Maximum atomic spin moment and density of states near the Fermi level of crystals of space group P3m1 that contain oxygen

The maximum atomic spin moment and density of states near the Fermi level of 6 crystals of space group P3m1 that contain oxygen are given in the table. All of them were obtained from calculations with PBE in CP2K. For the crystal structures, a relaxation with another method, PBEsol, was done first.

```json
[
  {"crystal": "MnZnCd2O4", "max. spin moment of an atom (μB)": 4.6, "DOS within 0.2 eV of the Fermi level (states/eV per atom)": 0.085},
  {"crystal": "ZnCoSO", "max. spin moment of an atom (μB)": 2.6, "DOS within 0.2 eV of the Fermi level (states/eV per atom)": 0.310},
  {"crystal": "Co2TeO", "max. spin moment of an atom (μB)": 2.2, "DOS within 0.2 eV of the Fermi level (states/eV per atom)": 0.614},
  {"crystal": "Co2SO", "max. spin moment of an atom (μB)": 2.0, "DOS within 0.2 eV of the Fermi level (states/eV per atom)": 0.815},
  {"crystal": "CoHgSeO", "max. spin moment of an atom (μB)": 1.7, "DOS within 0.2 eV of the Fermi level (states/eV per atom)": 0.747},
  {"crystal": "LaTiO3", "max. spin moment of an atom (μB)": 0.0, "DOS within 0.2 eV of the Fermi level (states/eV per atom)": 0.872}
]
```

LaTiO3 has the highest density of states near the Fermi level in the table, at 0.872 states/eV per atom. The lowest density of states near the Fermi level belongs to MnZnCd2O4, at 0.085 states/eV per atom. On the whole, the maximum atomic spin moment goes down as the density of states near the Fermi level goes up: where the density of states near the Fermi level is higher, the maximum atomic spin moment is mostly smaller. Compare Co2SO with CoHgSeO: the density of states near the Fermi level is 0.815 states/eV per atom for Co2SO and 0.747 states/eV per atom for CoHgSeO, so Co2SO has the higher density of states near the Fermi level. Even so, its maximum atomic spin moment of 2.0 μB is larger than the 1.7 μB of CoHgSeO.